# Crystals that contain vanadium: mean nearest-neighbour distance and density

All 10 crystals that contain vanadium in the table were run through UPET 0.3.1 with PET-OMAD-S to obtain their mean nearest-neighbour distance and density.

```
crystal           mean nearest-neighbour distance (Å)  density (g/cm³)
VMoSi3Ge (Amm2)                                2.5669            6.313
V2H (C2/m)                                     1.7769            6.128
V6CdGe (Pm-3)                                  2.3689            7.401
Hf2NbVSi4 (Pmmm)                               2.6035            8.133
Ta3V (P2/m)                                    2.7300           14.837
TaVS5 (Pm)                                     2.2865            4.482
NbV2N3 (P-6)                                   1.9504            6.607
TaVP2 (C2)                                     2.4048            8.530
VWO5 (I4mm)                                    1.8125            4.543
VInO4 (I4_1/a)                                 1.8114            5.826
```

- Range of mean nearest-neighbour distance: from 1.7769 Å for V2H up to 2.7300 Å for Ta3V.
- Set side by side, density and mean nearest-neighbour distance mostly move in the same direction, a higher density going with a larger mean nearest-neighbour distance.
- Not every pair follows the tendency. The density of V2H is higher than that of TaVS5 (6.128 g/cm³ versus 4.482 g/cm³), while its mean nearest-neighbour distance of 1.7769 Å is smaller than the 2.2865 Å of TaVS5.
- The density of TaVS5 is 4.482 g/cm³, close to the 4.543 g/cm³ of VWO5, yet the mean nearest-neighbour distance is 2.2865 Å for one and 1.8125 Å for the other.